### Results for crystals of space group P-3m1 that contain nitrogen: mean nearest-neighbour distance and density

For this table we calculated the mean nearest-neighbour distance and density of 8 crystals of space group P-3m1 that contain nitrogen, using r2SCAN as implemented in VASP 6.6.1. Mean atomic masses are taken from the formulas and are not part of the calculated output.

```
crystal     mean nearest-neighbour distance (Å)  mean atomic mass (u)  density (g/cm³)
TiTaN2                                     2.17                  64.2            10.31
Hf3Mo3C2N4                                 2.24                  75.3            10.97
HfMo2N3                                    2.21                  68.7            10.78
Ti2MoN3                                    2.12                  39.0             6.67
Zr2MoN3                                    2.24                  53.4             7.78
Hf2MoN3                                    2.20                  82.5            12.36
Li2ZrN2                                    2.12                  26.6             4.37
ZnCdC2N4                                   1.49                  32.2             4.48
```

In the series Ti2MoN3 2.12 Å, Zr2MoN3 2.24 Å, Hf2MoN3 2.20 Å, only one element changes, moving down its group, but the mean nearest-neighbour distance does not move in one direction throughout. As a rule of thumb for this set, the larger the mean nearest-neighbour distance, the higher the mean atomic mass, with some exceptions. One exception is Zr2MoN3. Its mean nearest-neighbour distance is larger than that of Hf2MoN3 (2.24 Å against 2.20 Å), yet its mean atomic mass is lower (53.4 u against 82.5 u).